# Computed net spin moments per atom in a set of crystals that contain tantalum

Calculations with HSEsol in the unnamed code gave the net spin moments per atom of 6 crystals that contain tantalum, which are collected in the table. Before these calculations, the structures were relaxed with PBEsol, which is not the method used here. The column for mean atomic mass is obtained from the formula of each crystal and not from the calculations.

| crystal | structure | mean atomic mass (u) | net moment per atom (μB) |
|---|---|---|---|
| TaVSe5 | P2/m | 90 | 0.100 |
| TaGaCu4O8 | I-4m2 | 45 | 0.286 |
| TaNb2VO8 | Cmm2 | 45 | 0.333 |
| TaVO4 | Pmn2_1 | 49 | 0.333 |
| TaCrO4 | Pmn2_1 | 49 | 0.500 |
| TaCrN2 | I4mm | 65 | 0.836 |

The largest net spin moment per atom in the table is that of TaCrN2, at 0.836 μB, and the smallest is that of TaVSe5, at 0.100 μB. The net spin moment per atom does not follow the mean atomic mass in any evident way here. Of the crystals listed, 3 contain vanadium. Their mean net spin moment per atom is 0.255 μB, while that of the others is 0.541 μB.